### Effective hole masses of crystals that contain boron

The table that follows gathers 6 crystals that contain boron together with their effective hole masses. The values are not measured but calculated, with r2SCAN as implemented in the unnamed code. The geometries come from an earlier relaxation with rVV10. Unlike the other columns, the mean atomic mass requires no calculation of the kind described here, since it is fixed by the formula.

```json
[
  {"crystal": "B2PN", "structure": "C2/m", "hole mass (mₑ)": 0.61, "mean atomic mass (u)": 16.65},
  {"crystal": "Al2B2P3N", "structure": "P-6m2", "hole mass (mₑ)": 1.00, "mean atomic mass (u)": 22.81},
  {"crystal": "AlB3P4", "structure": "Amm2", "hole mass (mₑ)": 0.49, "mean atomic mass (u)": 22.91},
  {"crystal": "GaB3P2N2", "structure": "Pmm2", "hole mass (mₑ)": 0.43, "mean atomic mass (u)": 24.01},
  {"crystal": "AlB3As2N2", "structure": "Pmm2", "hole mass (mₑ)": 0.36, "mean atomic mass (u)": 29.66},
  {"crystal": "GaB3As2N2", "structure": "Pmm2", "hole mass (mₑ)": 0.36, "mean atomic mass (u)": 35.00}
]
```

There is a tendency, though not a strict one, for the mean atomic mass to decrease as the effective hole mass increases. I note an exception in Al2B2P3N and B2PN. Although Al2B2P3N has a larger effective hole mass (1.00 mₑ) than B2PN (0.61 mₑ), its mean atomic mass of 22.81 u is higher than the 16.65 u found for B2PN.